This table holds effective electron mass, bulk modulus and Young's modulus of 8 crystals of four elements, each computed with PBE using VASP.

| crystal | electron mass (mₑ) | bulk modulus (GPa) | Young's modulus (GPa) |
|---|---|---|---|
| Na2LiCo3O6 (C2/m) | 2.04 | 141.12 | 213 |
| La2SnPbO6 (R-3) | 1.10 | 85.36 | 104 |
| YAl2GaO6 (R3) | 0.38 | 175.62 | 212 |
| ScAlGa2N4 (P3m1) | 0.23 | 162.55 | 194 |
| Al4SbAsP2 (P-42m) | 0.20 | 68.24 | 99 |
| ScAlIn2N4 (Cm) | 0.18 | 139.94 | 156 |
| Mg2Cd2TeSe3 (Cm) | 0.13 | 41.84 | 40 |
| Zn3HgSeS3 (P3m1) | 0.10 | 59.72 | 66 |

Crystals with a larger effective electron mass mostly have a higher Young's modulus. La2SnPbO6 and ScAlGa2N4 run against this: La2SnPbO6 has the larger effective electron mass (1.10 mₑ against 0.23 mₑ), yet its Young's modulus is lower, 104 GPa against 194 GPa.

Crystals that contain oxygen, 3 in all, show a mean effective electron mass of 1.17 mₑ. For the others the mean is 0.17 mₑ. The effective electron mass spans 0.10 mₑ (Zn3HgSeS3) to 2.04 mₑ (Na2LiCo3O6).